Calculated maximum gap near the Fermi level, change in volume per atom and distance to the site's neighbours of chlorine-doped crystals

For each of 16 chlorine-doped crystals, maximum gap near the Fermi level, change in volume per atom and distance to the site's neighbours are given. These were obtained with PBE+D3(BJ), run in GPAW.

| crystal | crystal structure | defect | max. gap near the Fermi level (eV) | change in volume (%) | mean distance to neighbours (Å) |
|---|---|---|---|---|---|
| Ge2CO2 | I-4m2 | Cl-doped, −0.5% biaxial strain in the (001) plane, cell of 25 atoms | 1.505 | 10.70 | 2.329 |
| SnSeS | P3m1 | Cl-doped, cell of 24 atoms | 0.250 | 1.17 | 2.781 |
| Bi4Te3S3 | R3m | Cl-doped, cell of 30 atoms | 0.310 | 0.91 | 3.103 |
| W3Se2S4 | P3m1 | Cl-doped, cell of 36 atoms | 0.551 | -0.03 | 2.524 |
| ZrHf3Se4S4 | P3m1 | Cl-doped, cell of 36 atoms | 0.556 | -0.14 | 2.687 |
| ZrSnSe3S | P3m1 | Cl-doped, cell of 24 atoms | 0.280 | -0.14 | 2.698 |
| W2Mo2Se3S5 | P3m1 | Cl-doped, cell of 36 atoms | 0.539 | -0.17 | 2.507 |
| WS2 | P6_3/mmc | Cl-doped, cell of 24 atoms | 0.593 | -0.22 | 2.512 |
| MoTeSe | P-6m2 | Cl-doped, cell of 24 atoms | 0.366 | -0.25 | 2.500 |
| Se | P3_121 | Cl-doped, +3% biaxial strain in the (0001) plane, cell of 27 atoms | 0.375 | -0.49 | 2.761 |
| BeBr2 | Ibam | Cl-doped, cell of 30 atoms | 5.345 | -0.73 | 2.034 |
| HfSe2 | CdI2 type | Cl-doped, cell of 27 atoms | 0.397 | -0.93 | 2.687 |
| ZrHfSe2S2 | P-3m1 | Cl-doped, cell of 24 atoms | 0.362 | -1.03 | 2.646 |
| SnSe2 | CdI2 type | Cl-doped, cell of 27 atoms | 0.238 | -1.22 | 2.813 |
| W2Se3S | P3m1 | Cl-doped, cell of 24 atoms | 0.628 | -1.38 | 2.479 |
| GaInSeS | Cm | Cl-doped, cell of 36 atoms | 0.719 | -2.30 | 2.761 |

Cl-doped BeBr2 has the largest maximum gap near the Fermi level in the table, at 5.345 eV. Cl-doped SnSe2 has the smallest, at 0.238 eV. A larger maximum gap near the Fermi level mostly goes with a smaller distance to the site's neighbours here.

The trend is not followed by Cl-doped GaInSeS and Cl-doped MoTeSe. The maximum gap near the Fermi level of Cl-doped GaInSeS is larger (0.719 eV, against 0.366 eV for Cl-doped MoTeSe), while the distance to the site's neighbours of Cl-doped GaInSeS, at 2.761 Å, is larger than the 2.500 Å of Cl-doped MoTeSe. Averaged over the 12 crystals that contain selenium, the maximum gap near the Fermi level is 0.438 eV. Over the remaining crystals it is 1.938 eV.